# Table of change in volume per atom and distance to the site's neighbours for chromium-doped crystals

Listed below are the change in volume per atom and distance to the site's neighbours of 14 chromium-doped crystals. All values were calculated with PBEsol in VASP.

```
crystal   crystal structure                      defect  change in volume (%)  mean distance to neighbours (Å)
Al5CuWMo             P4/mmm  Cr-doped, cell of 32 atoms                 -0.72                           2.7538
NaMnSb               P4/nmm  Cr-doped, cell of 24 atoms                 -0.88                           2.7050
VZn3             Cu3Au type  Cr-doped, cell of 32 atoms                 -0.46                           2.6468
NiTe2                  Pa-3  Cr-doped, cell of 24 atoms                  1.22                           2.6349
WB2                P6_3/mmc  Cr-doped, cell of 48 atoms                 -0.83                           2.2898
Ni3Pb2S2               R-3m  Cr-doped, cell of 28 atoms                  0.72                           2.2506
MgMnO2                 C2/m  Cr-doped, cell of 32 atoms                 -0.54                           2.1528
ZrHfTiN3               P3m1  Cr-doped, cell of 24 atoms                 -0.78                           2.1380
TaNbC                  P3m1  Cr-doped, cell of 27 atoms                 -1.45                           2.0459
CdFe2O4            I4_1/amd  Cr-doped, cell of 28 atoms                 -0.26                           1.9671
WSiC2                  P3m1  Cr-doped, cell of 32 atoms                 -1.06                           1.9268
Ge3Sn3N8               R-3m  Cr-doped, cell of 28 atoms                  0.04                           1.8941
WMoO6                  P4mm  Cr-doped, cell of 32 atoms                 -1.49                           1.7647
CsKMnH6               F-43m  Cr-doped, cell of 36 atoms                  0.12                           1.6932
```

The change in volume per atom ranges from -1.49 % for Cr-doped WMoO6 to 1.22 % for Cr-doped NiTe2. Across the table, the distance to the site's neighbours gives no clear indication of the change in volume per atom. The distance to the site's neighbours of Cr-doped WSiC2 (1.9268 Å) is close to that of Cr-doped Ge3Sn3N8 (1.8941 Å), whereas their change in volume per atom differs clearly, at -1.06 % and 0.04 %.